For 10 crystals that contain barium, the mean nearest-neighbour distance, density and formation energy were calculated with PET-OMat-S+D3(BJ) using UPET and are given below. The mean atomic mass requires no calculation, as the formula determines it.

| crystal | structure | mean nearest-neighbour distance (Å) | density (g/cm³) | formation energy (eV/atom) | mean atomic mass (u) |
|---|---|---|---|---|---|
| Ba2S3 | I4_1md | 2.69 | 4.31 | -1.79 | 74 |
| Ba2CdAs2 | Cmc2_1 | 2.96 | 5.53 | -0.92 | 107 |
| Ba3SrS6 | Imm2 | 2.66 | 4.20 | -1.79 | 69 |
| BaSrS3 | I4_1md | 2.66 | 3.94 | -1.76 | 64 |
| BaMg2As2 | P-3m1 | 2.82 | 4.21 | -0.93 | 67 |
| BaAg2S2 | P-3m1 | 2.73 | 5.92 | -0.94 | 83 |
| BaSr3S6 | Imm2 | 2.63 | 3.84 | -1.77 | 59 |
| BaSe3 | Cmcm | 2.61 | 4.70 | -0.98 | 94 |
| BaMg2Sb2 | P-3m1 | 3.00 | 4.50 | -0.74 | 86 |
| BaCd2P2 | P-3m1 | 2.77 | 5.61 | -0.59 | 85 |

Among these crystals, the density of BaAg2S2 is highest, at 5.92 g/cm³. That of BaSr3S6 is lowest, at 3.84 g/cm³. Crystals with a higher density tend to have a higher mean atomic mass as well. Compared with BaSe3, BaAg2S2 has a higher density, 5.92 g/cm³ against 4.70 g/cm³, and nevertheless a lower mean atomic mass, 83 u against 94 u. Density is mean atomic mass divided by volume per atom. For BaSe3, the volume per atom of 33.0 Å³, against 23.4 Å³ for BaAg2S2, more than offsets its heavier atoms, making it the less dense crystal.